Band gaps of crystals of two elements

The table lists band gaps for 6 crystals of two elements, calculated with WC in PySCF. The crystal structures were relaxed beforehand with rev-vdW-DF2. The mean atomic mass is not a calculated result. It follows from the formula.

| crystal | structure | band gap (eV) | mean atomic mass (u) |
|---|---|---|---|
| MoTe2 | P6_3/mmc | 0.68 | 117.05 |
| PbSe | Cmcm | 0.66 | 143.09 |
| GeSe | Pnma | 0.56 | 75.80 |
| MoTe2 | P2_1/m | 0.00 | 117.05 |
| MoTe2 | Pa-3 | 0.00 | 117.05 |
| MoTe2 | CdI2 type | 0.00 | 117.05 |

Sorting by the mean atomic mass leaves the band gap without a clear pattern.